Calculated values of Fermi velocity and mean nearest-neighbour distance for crystals of three elements

For 10 crystals of three elements, we calculated the Fermi velocity and mean nearest-neighbour distance with BLYP, using VASP. The results are given below.

| crystal | structure | mean Fermi velocity (×10⁵ m/s) | mean nearest-neighbour distance (Å) |
|---|---|---|---|
| ZrNbNi2 | Pm | 1.8 | 2.62 |
| Al2CuRh | P4mm | 5.0 | 2.57 |
| Nb2AlN | R-3m | 2.5 | 2.40 |
| Al2PN | R-3m | 7.8 | 2.27 |
| HfW2N | Cmmm | 3.5 | 2.19 |
| Zr2CN | R3m | 4.2 | 2.19 |
| HfTi2N | Cmmm | 3.4 | 2.14 |
| ZrCuN2 | P3m1 | 2.3 | 2.06 |
| NiSnN2 | P3m1 | 2.8 | 2.05 |
| Ti2CN | R3m | 3.5 | 2.03 |

Of the crystals in the table, Al2PN has the highest Fermi velocity (7.8 ×10⁵ m/s) and ZrNbNi2 the lowest Fermi velocity (1.8 ×10⁵ m/s). Ordering the crystals by mean nearest-neighbour distance does not produce a recognizable trend in the Fermi velocity. The mean Fermi velocity is 5.1 ×10⁵ m/s among the 3 crystals that contain aluminium and 3.1 ×10⁵ m/s among the rest.